## A comparison of volumes per atom across crystals of space group Pmn2_1 that contain germanium

For this report I calculated the volumes per atom of 14 crystals of space group Pmn2_1 that contain germanium, using SevenNet-0 in SevenNet 0.13.0, and the results are gathered in the table below. Unlike the other columns, the mean atomic mass comes straight from the formula rather than from the calculations.

```
crystal   volume per atom (Å³)  mean atomic mass (u)
SiGeO4                     8.9                    27
GeSnO4                    11.1                    43
Co4SiGe                   11.2                    56
CoNiSiGe                  12.6                    55
Ni2SiGe                   12.9                    55
CoNiGe2                   13.3                    66
TiCoSiGe                  13.4                    52
CoRuSiGe                  13.5                    65
CoCuGe2                   13.9                    67
TiNiSiGe                  14.2                    52
PtRuSiGe                  15.2                    99
PtIrSiGe                  15.6                   122
PdPtSiGe                  16.0                   101
Zr2SiGe                   18.4                    71
```

Looking at the volume per atom, the two ends of the range are Zr2SiGe at 18.4 Å³ and SiGeO4 at 8.9 Å³. On the whole, crystals with a higher mean atomic mass also have a larger volume per atom, although the pattern is not perfect.

CoNiGe2 and TiNiSiGe are a case where the tendency fails, since CoNiGe2 has the higher mean atomic mass (66 u compared with 52 u) but a volume per atom that is smaller (13.3 Å³ compared with 14.2 Å³). For the 3 crystals that contain platinum, the average volume per atom comes to 15.6 Å³, against 13.0 Å³ for the remaining crystals.